Each row of the table is one of 16 films that contain hafnium, and the columns give the density of states near the Fermi level and mean nearest-neighbour distance. These values were obtained by calculation with PBEsol in GPAW 26.7.0.

```
crystal	crystal structure	film	DOS within 0.2 eV of the Fermi level (states/eV per atom)	mean nearest-neighbour distance (Å)
HfTi3(0001)	P6_3/mmc	7.0 Å	1.90	2.81
HfTa3(010)	Cmmm	7.1 Å	1.58	2.82
HfTa3Nb2(010)	–	14 Å, Hf at the surface	1.43	2.80
HfIr3(111)	–	9 Å, Hf at the surface	1.07	2.72
HfGaCo(10-10)	P-62m	6.0 Å	1.06	2.48
Hf4ZnAu(100)	C2/m	22.7 Å	1.01	2.88
Hf2Al3(100)	Fdd2	4.7 Å	0.82	2.80
Li2Hf3Ru5(110)	–	11 Å, Li at the surface	0.75	2.66
HfVGe(001)	–	7 Å, Ge at the surface	0.73	2.64
Hf3Be2Sn5(11-20)	–	8 Å, Be at the surface	0.72	2.80
HfWC(11-20)	–	8 Å, Hf at the surface	0.70	2.10
HfTiSi4(010)	Amm2	7.2 Å	0.66	2.49
HfCo2Si(110)	P4/mmm	7.9 Å	0.65	2.42
HfSi2(100)	Cmcm	9.1 Å	0.50	2.52
HfSi(100)	Pnma	13.6 Å	0.47	2.55
Y5Hf2B14(11-20)	–	12 Å, Hf at the surface	0.45	2.06
```

Of all the crystals listed, HfTi3(0001) has the highest density of states near the Fermi level and Y5Hf2B14(11-20) the lowest density of states near the Fermi level, with 1.90 states/eV per atom and 0.45 states/eV per atom. In this table, density of states near the Fermi level and mean nearest-neighbour distance tend to move in the same direction, with a higher density of states near the Fermi level in most cases pairing with a larger mean nearest-neighbour distance. Not every pair follows this rule. HfGaCo(10-10) has a higher density of states near the Fermi level than Hf3Be2Sn5(11-20) (1.06 states/eV per atom against 0.72 states/eV per atom), yet its mean nearest-neighbour distance is smaller: 2.48 Å against 2.80 Å. HfWC(11-20) and HfSi(100) break the trend as well: HfWC(11-20) has the higher density of states near the Fermi level (0.70 states/eV per atom against 0.47 states/eV per atom), yet its mean nearest-neighbour distance of 2.10 Å is smaller than the 2.55 Å of HfSi(100).